For 8 crystals of space group I-4m2, the band gaps were calculated with PBEsol+D3(BJ) using GPAW. The results are tabulated below. Structures used here came from an earlier relaxation with PBE. Mean atomic mass was not a result of the runs. It was worked out from each formula.

| crystal | mean atomic mass (u) | band gap (eV) |
|---|---|---|
| K5SrCaP3 | 42 | 0.4 |
| Zn2CdS3 | 57 | 1.4 |
| AlGa2As2P | 58 | 1.0 |
| Ga2TlP3 | 73 | 0.3 |
| Ga3BiAs2 | 95 | 0.0 |
| Ga2TlAs3 | 95 | 0.0 |
| Ga2TlSb3 | 118 | 0.0 |
| Ga2InBi3 | 147 | 0.0 |

The 3 crystals that contain thallium had a mean band gap of 0.1 eV. The others had a mean of 0.6 eV. The table showed a tendency for the band gap to be smaller in crystals whose mean atomic mass was higher. Against this tendency, the band gap of Zn2CdS3 (1.4 eV) was larger than that of K5SrCaP3 (0.4 eV), even though Zn2CdS3 had the higher mean atomic mass (57 u against 42 u).